Calculated minimum direct gap, effective electron mass and effective hole mass for 10 crystals of four elements follow. Method: HLE17, program: VASP 6.6.1. These calculations start from structures relaxed with PBEsol.

\begin{tabular}{lrrr}
\hline
crystal & minimum direct gap (eV) & electron mass (mₑ) & hole mass (mₑ) \\
\hline
MgZn3Se2S2 (Cmm2) & 2.897 & 0.2 & 0.531 \\
Zn3PbSe2S2 (Cmm2) & 2.485 & 0.3 & 1.018 \\
MgZn2BeTe4 (P3m1) & 2.416 & 0.2 & 0.437 \\
Zn3CdSe2S2 (Cmm2) & 2.338 & 0.2 & 0.469 \\
Zn3SnSe2S2 (Cmm2) & 2.265 & 0.3 & 0.907 \\
MgBeCd2Te4 (P3m1) & 1.987 & 0.2 & 0.447 \\
AlCdSbSe (R3m) & 1.216 & 0.1 & 0.239 \\
ZnAlSbSe (R3m) & 0.900 & 0.2 & 0.254 \\
MgBeHg2Te4 (P3m1) & 0.757 & 0.1 & 0.243 \\
AlHgSbSe (R3m) & 0.458 & 0.1 & 0.176 \\
\hline
\end{tabular}

As a rule, the effective hole mass is larger in crystals whose minimum direct gap is larger. An exception: MgZn2BeTe4 has a larger minimum direct gap than Zn3SnSe2S2 (2.416 eV, 2.265 eV), while its effective hole mass of 0.437 mₑ is smaller than the 0.907 mₑ of Zn3SnSe2S2. At the top of the minimum direct gap range is MgZn3Se2S2 with 2.897 eV. At the bottom is AlHgSbSe with 0.458 eV.